## Crystals of space group Imm2 that contain carbon: densities of states near the Fermi level

The densities of states near the Fermi level given here for 11 crystals of space group Imm2 that contain carbon were obtained by calculation, using r2SCAN as implemented in VASP. The calculations use structures that had first been relaxed with PBEsol. Unlike the other columns, the mean atomic mass was not calculated but taken from the formula of each crystal.

\begin{tabular}{lrr}
\hline
crystal & DOS within 0.2 eV of the Fermi level (states/eV per atom) & mean atomic mass (u) \\
\hline
Zr2Hf2CN3 & 0.25 & 74.18 \\
Si2Ge2PbC & 0.36 & 70.11 \\
Hf2Ti2NbC5 & 0.19 & 60.57 \\
Si2Ge2SnC & 0.22 & 55.36 \\
HfTi2CN2 & 0.35 & 52.37 \\
Si2GeSnC2 & 0.23 & 45.26 \\
Ti2Mo2CN3 & 0.34 & 42.71 \\
TiSi2SnC2 & 0.36 & 41.13 \\
Ti2MoCN2 & 0.39 & 38.62 \\
Si4GeC & 0.02 & 32.83 \\
Si3GeC2 & 0.12 & 30.15 \\
\hline
\end{tabular}

Knowing the density of states near the Fermi level of a crystal in this set does not tell you much about its mean atomic mass. Of all crystals in the table, Ti2MoCN2 has the highest density of states near the Fermi level (0.39 states/eV per atom) and Si4GeC the lowest (0.02 states/eV per atom). The mean density of states near the Fermi level is 0.33 states/eV per atom for the 5 crystals that contain titanium and 0.20 states/eV per atom for all the others.

Calculations of this kind do not show whether all of these crystals can be made, and some of them exist only on paper.